For 12 point defects in crystals that contain silicon we give the maximum gap near the Fermi level and outward shift of the neighbours. All values were computed with PBE using GPAW.

| crystal | crystal structure | defect | max. gap near the Fermi level (eV) | mean outward shift of neighbours (Å) |
|---|---|---|---|---|
| SiC | P6_3mc | C-on-Si antisite (site 3 of 3), cell of 48 atoms | 1.9 | -0.19 |
| Si4GeC5 | I-4m2 | Si-on-Ge antisite, cell of 50 atoms | 1.4 | -0.08 |
| GeSiC2 | R3m | C vacancy (next to 3 Ge and 1 Si), cell of 27 atoms | 1.6 | -0.06 |
| SiGe | R-3m | Si-on-Ge antisite, cell of 52 atoms | 0.4 | -0.05 |
| Si4Ge | R-3m | Si-on-Ge antisite, cell of 30 atoms | 0.6 | -0.04 |
| Si2Ge | C2/m | Si-on-Ge antisite (next to 1 Ge and 3 Si), cell of 24 atoms | 0.5 | -0.04 |
| Si13Ge3 | Pm | Ge-on-Si antisite (site 12 of 13), cell of 32 atoms | 0.6 | 0.04 |
| Si4Ge3 | Cm | Ge-on-Si antisite (site 4 of 8), cell of 28 atoms | 0.5 | 0.04 |
| Si9Ge | Cm | Ge-on-Si antisite (site 7 of 9), cell of 30 atoms | 0.7 | 0.04 |
| TiSiC2 | P3m1 | Ti-on-Si antisite (site 1 of 2), cell of 32 atoms | 1.0 | 0.09 |
| Be2SiGeAs4 | I-4 | Ge-on-Be antisite (site 1 of 2), cell of 32 atoms | 0.3 | 0.23 |
| ZrSiO4 | I4_1/a | Zr-on-Si antisite, cell of 24 atoms | 4.2 | 0.27 |

The extremes of outward shift of the neighbours are the Zr-on-Si antisite in ZrSiO4 with 0.27 Å and the C-on-Si antisite in SiC with -0.19 Å. No clear link between the outward shift of the neighbours and the maximum gap near the Fermi level can be seen here. Splitting the table, the 4 crystals that contain carbon average -0.06 Å in outward shift of the neighbours, while the others average 0.06 Å.